For 10 films that contain arsenic, I calculated the ionisation energy and minimum direct gap with PBE+D4, using CP2K. The values are collected below. The crystal structures had been relaxed with PBE before these calculations.

\begin{tabular}{lrrrr}
\hline
crystal & crystal structure & film & ionisation energy (eV) & minimum direct gap (eV) \\
\hline
AlGa2As3(11-20) & P3m1 & 10.2 Å & 4.923 & 1.16 \\
Ga5As2P3(100) & I-4m2 & 5.9 Å & 5.242 & 0.84 \\
Al5As3P2(11-20) & R3m & 4.0 Å & 5.768 & 2.19 \\
In2AsP(11-20) & R3m & 8.6 Å & 5.019 & 1.02 \\
AlGa3SbAs3(11-20) & P3m1 & 8.3 Å & 4.947 & 1.38 \\
AlAs(110) & zinc blende & 4.1 Å & 5.766 & 2.15 \\
Al4SbAsP2(010) & Cm & 8.1 Å & 5.448 & 1.32 \\
Al2InAs2P(100) & Imm2 & 6.1 Å & 5.383 & 0.70 \\
Al4InAs2P3(010) & Cm & 6.0 Å & 5.520 & 0.66 \\
InAs(110) & zinc blende & 4.4 Å & 5.142 & 1.59 \\
\hline
\end{tabular}

Comparing the ionisation energy with the minimum direct gap across the table, no consistent relation emerges. Of the crystals listed, 4 contain indium. Their mean minimum direct gap is 0.99 eV, while the others have a mean of 1.51 eV. Of the crystals listed, Al5As3P2(11-20) has the largest minimum direct gap, at 2.19 eV, while Al4InAs2P3(010) has the smallest, at 0.66 eV.